## Table of density of states near the Fermi level and defect formation energy for hydrogen interstitials

For 10 hydrogen interstitials, the density of states near the Fermi level and defect formation energy given here were calculated with PBEsol, using VASP 6.6.1.

| crystal | crystal structure | defect | DOS within 0.4 eV of the Fermi level (states/eV per atom) | defect formation energy (eV) |
|---|---|---|---|---|
| SrPd2 | cubic Laves | H interstitial, cell of 25 atoms | 0.5 | -0.16 |
| ScN | I4/mmm | H interstitial, +1.6% biaxial strain in the (001) plane, cell of 33 atoms | 0.1 | 0.67 |
| Zr2TaC2N | I4/mmm | H interstitial, cell of 31 atoms | 0.3 | 1.19 |
| Ti3Au | Pm-3n | H interstitial, cell of 33 atoms | 1.0 | -0.72 |
| Al4NiPt3 | R3 | H interstitial, cell of 33 atoms | 0.1 | 0.53 |
| Hf | fcc | H interstitial, cell of 28 atoms | 1.4 | -0.73 |
| ThAu | Cmcm | H interstitial, +1.5% biaxial strain in the (001) plane, cell of 25 atoms | 0.9 | -0.92 |
| ZrHfCN | R3m | H interstitial, cell of 29 atoms | 0.2 | 1.16 |
| WB4 | Immm | H interstitial, cell of 41 atoms | 0.1 | 1.26 |
| TiH | rock salt | H interstitial, cell of 55 atoms | 0.8 | -0.49 |

Where the density of states near the Fermi level is higher, the defect formation energy is mostly lower. Not every pair follows the pattern. For the H interstitial in Zr2TaC2N and the H interstitial in Al4NiPt3, the densities of states near the Fermi level are 0.3 states/eV per atom and 0.1 states/eV per atom, so the H interstitial in Zr2TaC2N has the higher density of states near the Fermi level, yet the defect formation energies are 1.19 eV and 0.53 eV, and the defect formation energy of the H interstitial in Zr2TaC2N is the higher one. For the 3 crystals in the table that contain nitrogen, the mean density of states near the Fermi level comes to 0.2 states/eV per atom. The remaining crystals have a mean of 0.7 states/eV per atom.